### Films with (100) faces: density of states near the Fermi level and work function

We calculated the density of states near the Fermi level and work function of 16 films with (100) faces with r2SCAN, using VASP, and the results are listed below. Structure relaxation was done beforehand, using PBE.

```
crystal        crystal structure    film  DOS within 0.2 eV of the Fermi level (states/eV per atom)  work function (eV)
ZrTiN(100)                Pmn2_1   7.9 Å                                                      0.758                3.04
TiSi(100)                   Pnma  16.3 Å                                                      0.467                2.85
ScNi2Si2(100)             I4/mmm   3.8 Å                                                      0.668                4.57
NiGe(100)                   Pnma   5.4 Å                                                      0.622                4.60
AuPd(100)                 P4/nmm   7.2 Å                                                      0.884                4.98
Sc2Ni2Sn(100)             P4/mbm  10.7 Å                                                      0.516                3.23
Hf3Ge2(100)               P4/mbm   3.6 Å                                                      1.272                3.96
Al2Cu(100)                  C2/m  20.1 Å                                                      0.315                4.27
W2Mo(100)                   C2/m  14.3 Å                                                      0.764                4.00
Ni3Mo(100)                  Pmmn   6.4 Å                                                      0.993                5.00
TiNi(100)                   Cmcm   5.6 Å                                                      0.966                3.08
NiRuGe2(100)                P2_1   4.8 Å                                                      0.411                4.53
TiMoSi2(100)              Pmn2_1   5.9 Å                                                      0.713                4.46
IrTe2(100)                  C2/m  10.1 Å                                                      0.480                4.88
YNi2B2C(100)              I4/mmm   5.3 Å                                                      0.509                4.08
CuSe2(100)                  Pnnm   7.6 Å                                                      0.624                5.15
```

CuSe2(100) comes out on top in work function, at 5.15 eV, while TiSi(100) sits at the bottom with 2.85 eV. Knowing the density of states near the Fermi level of one of these crystals tells you little about its work function.